### Point defects in crystals that contain boron: maximum shift of a host atom and defect formation energy

Below are 18 point defects in crystals that contain boron with their maximum shift of a host atom and defect formation energy. The values come from calculations with SevenNet-0, run in SevenNet.

| crystal | crystal structure | defect | max. shift of a host atom (Å) | defect formation energy (eV) |
|---|---|---|---|---|
| InBP2 | R3m | In vacancy, cell of 27 atoms | 0.8 | -2.725 |
| Fe2Co21B6 | Fm-3m | B interstitial, cell of 30 atoms | 0.0 | 0.424 |
| GaBP2 | R3m | Ga vacancy, +1% biaxial strain in the (0001) plane, cell of 27 atoms | 0.4 | 1.094 |
| YNi2B2C | I4/mmm | B interstitial, cell of 31 atoms | 0.2 | 1.139 |
| Ga2BP3 | Cc | B interstitial, cell of 37 atoms | 0.8 | 1.368 |
| WB2 | P6_3/mmc | B vacancy (site 1 of 3), cell of 47 atoms | 0.1 | 1.510 |
| Ga3BAs4 | P-43m | B interstitial, cell of 33 atoms | 0.8 | 1.722 |
| CuBS2 | I-42d | B-on-Cu antisite, cell of 32 atoms | 0.3 | 1.883 |
| Al3B2AsP4 | R3m | P vacancy (site 3 of 4), cell of 39 atoms | 0.4 | 1.985 |
| YB2C2 | P4/mbm | B interstitial, cell of 41 atoms | 0.2 | 2.071 |
| CaB6 | Pm-3m | B vacancy, cell of 55 atoms | 0.1 | 2.320 |
| Al2B4PN5 | C222 | Li interstitial, cell of 25 atoms | 0.1 | 2.485 |
| BP | wurtzite | Cu interstitial, cell of 37 atoms | 0.2 | 2.660 |
| TaB2 | P6/mmm | B interstitial, cell of 25 atoms | 0.7 | 3.311 |
| BN | wurtzite | N vacancy, cell of 35 atoms | 0.3 | 3.904 |
| B2SbAs | P-4m2 | Sb vacancy, cell of 31 atoms | 0.9 | 4.097 |
| AlBN2 | P-4m2 | B vacancy, cell of 63 atoms | 0.5 | 5.996 |
| AlB2N3 | Cmc2_1 | Al vacancy, cell of 47 atoms | 0.2 | 6.135 |

The defect formation energy is highest for the Al vacancy in AlB2N3 (6.135 eV) and lowest for the In vacancy in InBP2 (-2.725 eV). The defect formation energy and the maximum shift of a host atom show no clear relation in this table. Mean defect formation energy of the 4 crystals that contain nitrogen: 4.630 eV. Mean defect formation energy of the others: 1.633 eV.